This table gives mean nearest-neighbour distance and surface energy for 10 films that contain niobium. Calculations done in GPAW at the PBEsol level.

| crystal | crystal structure | film | mean nearest-neighbour distance (Å) | surface energy (J/m²) |
|---|---|---|---|---|
| Ba2LaNbO6(010) | C2/m | 6.1 Å | 2.1257 | 0.9 |
| TiNbN2(001) | I4_1/amd | 8.6 Å | 2.0954 | 1.5 |
| TiNb(100) | Cmmm | 4.8 Å | 2.7057 | 2.1 |
| TaNb2Al9(001) | Immm | 17.2 Å | 2.6956 | 2.1 |
| TaNbAs2(010) | Imm2 | 5.2 Å | 2.5522 | 2.6 |
| TaNb3AsP3(010) | Cm | 6.7 Å | 2.4602 | 2.8 |
| Ta2NbN3(10-10) | P-62m | 13.5 Å | 2.0454 | 3.6 |
| NbW2(10-10) | CdI2 type | 15.6 Å | 2.6681 | 3.7 |
| Ta5NbC6(100) | C2/m | 14.2 Å | 2.1759 | 3.7 |
| TaNbB2(010) | Amm2 | 6.5 Å | 2.0628 | 4.3 |

Sorting by mean nearest-neighbour distance says little about surface energy here. Mean surface energy for the 6 crystals that contain tantalum: 3.2 J/m². For the rest: 2.1 J/m².